# Data brief: surface energy and mean nearest-neighbour distance of films with (010) faces

This brief covers 12 films with (010) faces. Their surface energy and mean nearest-neighbour distance were calculated with SevenNet-l3i5, run in SevenNet 0.13.0.

| crystal | crystal structure | film | surface energy (J/m²) | mean nearest-neighbour distance (Å) |
|---|---|---|---|---|
| OsSe2(010) | Pnnm | 8.9 Å | 0.81 | 2.42 |
| Al6FeMo(010) | C2/m | 3.6 Å | 1.54 | 2.53 |
| NiPtSiGe(010) | P2_1/m | 3.5 Å | 0.84 | 2.30 |
| TaNbO5(010) | P2_1/m | 5.7 Å | 0.65 | 1.88 |
| CoNiSiGe(010) | Pmc2_1 | 11.5 Å | 1.76 | 2.29 |
| ZrTiSi2(010) | Pmc2_1 | 15.5 Å | 2.04 | 2.54 |
| Al3Ir(010) | C2/m | 7.3 Å | 1.45 | 2.57 |
| HfTiSi2(010) | Pmc2_1 | 5.1 Å | 2.00 | 2.51 |
| Al3CoNiCu(010) | Amm2 | 4.1 Å | 1.38 | 2.45 |
| NiPdSi2(010) | Pmc2_1 | 11.7 Å | 1.83 | 2.33 |
| Ga2O3(010) | Pbcn | 7.5 Å | 1.34 | 1.92 |
| NbW(010) | Cmme | 9.1 Å | 2.70 | 2.72 |

Of all the entries, NbW(010) has the largest mean nearest-neighbour distance, at 2.72 Å. The smallest mean nearest-neighbour distance, 1.88 Å, is found for TaNbO5(010). Where the surface energy is higher, the mean nearest-neighbour distance is mostly larger too. CoNiSiGe(010) and OsSe2(010) run against this: CoNiSiGe(010) has the higher surface energy (1.76 J/m² against 0.81 J/m²), yet its mean nearest-neighbour distance is smaller, 2.29 Å against 2.42 Å.